# Calculated electron affinity, minimum direct gap, ionisation energy and surface energy of films with (100) faces

The table below lists the electron affinity, minimum direct gap, ionisation energy and surface energy of 9 films with (100) faces, all calculated with r2SCAN in VASP 6.6.1.

```
crystal        crystal structure    film  electron affinity (eV)  minimum direct gap (eV)  ionisation energy (eV)  surface energy (J/m²)
YSc4N5(100)                 I4/m  10.8 Å                   2.911                      1.0                   3.630                    1.8
MgBi2O6(100)            P4_2/mnm   4.9 Å                   7.003                      1.2                   8.129                    1.2
ThSeO(100)                P4/nmm   8.0 Å                   2.681                      2.2                   4.845                    1.1
Cd6TeS5(100)                  C2  18.9 Å                   4.373                      1.5                   5.922                    0.4
NaZnSb(100)               P4/nmm   4.4 Å                   2.712                      0.9                   3.451                    0.4
CsRbO2(100)                 Imm2   4.2 Å                   0.523                      1.5                   1.994                    0.3
MgZn2Te3(100)               Imm2   8.7 Å                   3.072                      2.6                   5.678                    0.3
Cd3TeSeS(100)               Imm2   4.4 Å                   3.591                      2.0                   5.597                    0.3
Cs2PdI6(100)              I4/mmm  13.8 Å                   5.442                      0.7                   6.167                    0.1
```

Here electron affinity and ionisation energy go hand in hand. Where the electron affinity is larger, the ionisation energy is usually higher too. YSc4N5(100) and ThSeO(100) go against this trend. YSc4N5(100) has the larger electron affinity (2.911 eV against 2.681 eV), yet its ionisation energy is lower, at 3.630 eV against 4.845 eV. No crystal in the table exceeds the ionisation energy of MgBi2O6(100), at 8.129 eV, and none falls below that of CsRbO2(100), at 1.994 eV.